The table below lists the volume per atom, transverse speed of sound and bulk modulus of 7 crystals of space group Cmmm. All values were calculated with PBEsol in Quantum ESPRESSO.

| crystal | volume per atom (Å³) | transverse speed of sound (km/s) | bulk modulus (GPa) |
|---|---|---|---|
| TiGe2SnO8 | 10.3 | 4.393 | 219 |
| Ta3VC4 | 10.5 | 4.237 | 334 |
| RuWO4 | 10.7 | 3.571 | 282 |
| HfSnO4 | 12.4 | 3.440 | 207 |
| ScHfCo4Si4 | 13.1 | 3.860 | 191 |
| LaYRu4Si4 | 16.8 | 3.318 | 151 |
| Na2YSe2F | 23.6 | 2.606 | 48 |

The highest bulk modulus is found for Ta3VC4 and the lowest for Na2YSe2F, with values of 334 GPa and 48 GPa. As a rough trend, the volume per atom is smaller for crystals whose bulk modulus is higher. Ta3VC4 and TiGe2SnO8 go against this tendency. Ta3VC4 has the higher bulk modulus of the two (334 GPa against 219 GPa), but its volume per atom (10.5 Å³) is larger than that of TiGe2SnO8 (10.3 Å³).